**Minimum direct gaps across crystals of space group I4/mmm**

The table lists minimum direct gaps for 10 crystals of space group I4/mmm, calculated with r2SCAN in the unnamed code. Structures were relaxed beforehand with PBE. Mean atomic mass is not a calculated result. It follows from the formula.

```
crystal      minimum direct gap (eV)  mean atomic mass (u)
SrLi2Nb2O7                      2.47                 33.28
Sc3Ga2N5                        0.87                 34.43
Zr3TiO8                         2.07                 37.46
YIn2BN4                         0.65                 48.17
Na4MgTe2Cl2                     1.93                 49.15
YAlIn2N4                        0.95                 50.19
YGaIn2N4                        0.67                 55.54
Sr4As2O                         1.65                 73.76
SnPb4S5                         0.34                110.78
SnPb6Se7                        0.39                136.76
```

- Minimum direct gap is largest for SrLi2Nb2O7, at 2.47 eV, and smallest for SnPb4S5, at 0.34 eV.
- The table shows mean atomic mass falling as minimum direct gap rises. Crystals with a larger minimum direct gap mostly have a lower mean atomic mass.
- Sr4As2O and YIn2BN4 go against this tendency. Sr4As2O has the larger minimum direct gap (1.65 eV against 0.65 eV), yet its mean atomic mass is higher: 73.76 u against 48.17 u.
- Likewise, Na4MgTe2Cl2 does not follow the tendency when set against Sc3Ga2N5. Its minimum direct gap is larger (1.93 eV compared with 0.87 eV), and still its mean atomic mass is higher (49.15 u compared with 34.43 u).
- Mean minimum direct gap: 2.06 eV for the 3 crystals that contain oxygen, 0.83 eV for the rest.